Computed mean nearest-neighbour distance, elastic constant C44 and Poisson's ratio of crystals of two elements

Below are 16 crystals of two elements with their mean nearest-neighbour distance, elastic constant C44 and Poisson's ratio. Each value was calculated in UPET with PET-MAD-S 1.6.

```
crystal             mean nearest-neighbour distance (Å)  C44 (GPa)  Poisson's ratio
NaBr (rock salt)                                 2.9748       10.9             0.25
PbSe (rock salt)                                 3.0934       12.1             0.30
AuPt (WC type)                                   2.7953       13.1             0.41
TiGe (rock salt)                                 2.5768       16.2             0.32
Li3Pb (Fm-3m)                                    2.8829       32.8             0.25
HfS2 (Fd-3m)                                     2.5485       38.2             0.23
ScRu (CsCl type)                                 2.7669       42.1             0.31
GaP (rock salt)                                  2.5556       49.6             0.26
SiGe (R3)                                        2.4055       54.4             0.19
TiC (zinc blende)                                2.0423       57.3             0.38
Pd3Sn (Cu3Au type)                               2.8316       65.3             0.32
V2W (cubic Laves)                                2.5982       70.9             0.33
Nb3W5 (Im-3m)                                    2.7894       81.2             0.31
YPt2 (cubic Laves)                               2.8560       86.7             0.30
Ta3Pd2 (I4/mmm)                                  2.7444       94.2             0.38
TaSi (I4_1md)                                    2.5812      112.9             0.25
```

The Poisson's ratio does not follow the elastic constant C44 in any clear way in these data. The Poisson's ratio is highest for AuPt and lowest for SiGe. The values are 0.41 and 0.19.